Calculated maximum atomic spin moment, density of states near the Fermi level and defect formation energy of 6 point defects in crystals that contain barium are given below. Method: r2SCAN. Program: VASP 6.6.1.

| crystal | crystal structure | defect | max. spin moment of an atom (μB) | DOS within 0.4 eV of the Fermi level (states/eV per atom) | defect formation energy (eV) |
|---|---|---|---|---|---|
| BaCoO3 | P6_3/mmc | Ba vacancy, cell of 29 atoms | 1.0 | 0.3 | 8.66 |
| Ba2TiRuO6 | P4/mmm | Ru-on-Ti antisite, cell of 40 atoms | 1.5 | 0.2 | 6.89 |
| Ba2RuPbO6 | I4/m | Pb-on-Ba antisite, cell of 30 atoms | 2.1 | 0.1 | 4.40 |
| Ba2FeBiO6 | Fm-3m | H interstitial, cell of 31 atoms | 3.3 | 0.1 | -0.65 |
| Ba2NbFeO6 | P4/mmm | Cu interstitial, cell of 31 atoms | 3.9 | 0.2 | 4.11 |
| Ba3FeBi2O9 | P-3m1 | O vacancy (next to 1 Fe), cell of 29 atoms | 3.8 | 0.1 | 1.54 |

The table shows a tendency toward a smaller maximum atomic spin moment in crystals with a higher defect formation energy. One exception: the Cu interstitial in Ba2NbFeO6, with defect formation energy 4.11 eV, has a maximum atomic spin moment of 3.9 μB, while the H interstitial in Ba2FeBiO6, with defect formation energy -0.65 eV, has 3.3 μB. So the Cu interstitial in Ba2NbFeO6 has the higher defect formation energy but its maximum atomic spin moment is larger. The largest maximum atomic spin moment belongs to the Cu interstitial in Ba2NbFeO6, at 3.9 μB. The smallest belongs to the Ba vacancy in BaCoO3, at 1.0 μB. The defects are neutral. Energies refer to atoms exchanged with the pure elements.